**Data for crystals that contain nitrogen: minimum direct gaps**

The table below lists the minimum direct gaps of 7 crystals that contain nitrogen, as I calculated them with PBE+D3(BJ) in SIESTA. Before the calculations, the crystal structures had been relaxed with PBE. The mean atomic mass is listed for reference and follows from the formula alone.

| crystal | structure | mean atomic mass (u) | minimum direct gap (eV) |
|---|---|---|---|
| Zn2GeSnN4 | Pc | 47.27 | 0.958 |
| InAlN2 | Pna2_1 | 42.45 | 1.621 |
| SrMg2N2 | P-3m1 | 32.85 | 1.651 |
| Si5GeN8 | R-3m | 23.22 | 2.320 |
| Ge2N2O | Cmc2_1 | 37.85 | 2.673 |
| Al2GaN3 | Cm | 27.62 | 3.283 |
| LiPN2 | I-42d | 16.48 | 4.643 |

The minimum direct gap ranges from 0.958 eV for Zn2GeSnN4 to 4.643 eV for LiPN2. Where the mean atomic mass is higher, the minimum direct gap tends to be smaller. The tendency does not hold for Ge2N2O and SrMg2N2. The mean atomic mass of Ge2N2O is higher (37.85 u against 32.85 u), but its minimum direct gap (2.673 eV) is larger than that of SrMg2N2 (1.651 eV).